### Calculated density of states near the Fermi level and maximum atomic spin moment of films that contain nickel

We calculated the density of states near the Fermi level and maximum atomic spin moment of 19 films that contain nickel with PBEsol, using FLEUR, and collected the results in the table. The crystal structures were relaxed beforehand with another method, PBE.

```
crystal,crystal structure,film,DOS within 0.2 eV of the Fermi level (states/eV per atom),max. spin moment of an atom (μB)
MnNi3Pt(100),–,"8 Å, Mn at the surface",1.199,3.763
MnNi(110),CsCl type,4.1 Å,0.648,3.599
Fe3Ni(111),Cu3Au type,8.3 Å,1.214,2.767
CoNiPt2(110),Pmmm,8.7 Å,1.256,2.042
Co3Ni3Pd2(111),–,"8 Å, Co at the surface",1.302,1.941
Co3Ni2PtIr2(100),–,"10 Å, Pt at the surface",1.390,1.838
Ni3PdPt(100),–,"8 Å, Pd at the surface",1.668,0.891
Ni3Pt2(100),–,"8 Å, Pt at the surface",1.700,0.881
Ni3Pd2(100),C2/m,11.2 Å,1.710,0.879
Ni2Pt(100),Immm,6.7 Å,1.644,0.872
NiPt(110),–,"8 Å, Pt at the surface",1.675,0.816
Ni5Pd2(110),–,"9 Å, Pd at the surface",1.652,0.790
Ni3Pt(111),Cu3Au type,4.2 Å,1.869,0.790
Ni3Au3Pd2(111),–,"8 Å, Au at the surface",1.248,0.772
Ni2Cu(111),–,"12 Å, Cu at the surface",1.317,0.671
Ni6PtGe(111),–,"8 Å, Ge at the surface",1.581,0.509
Ni2Cu3(111),–,"10 Å, Ni at the surface",1.043,0.421
NiPt2Mo(100),–,"9 Å, Ni at the surface",1.169,0.000
Al2CoNi(110),P4/mmm,4.1 Å,0.797,0.000
```

Start with the extremes: the density of states near the Fermi level is highest for Ni3Pt(111), at 1.869 states/eV per atom, and lowest for MnNi(110), at 0.648 states/eV per atom. Knowing the density of states near the Fermi level of a crystal here tells you little about its maximum atomic spin moment. The 10 crystals that contain platinum have a mean density of states near the Fermi level of 1.515 states/eV per atom, the others one of 1.215 states/eV per atom.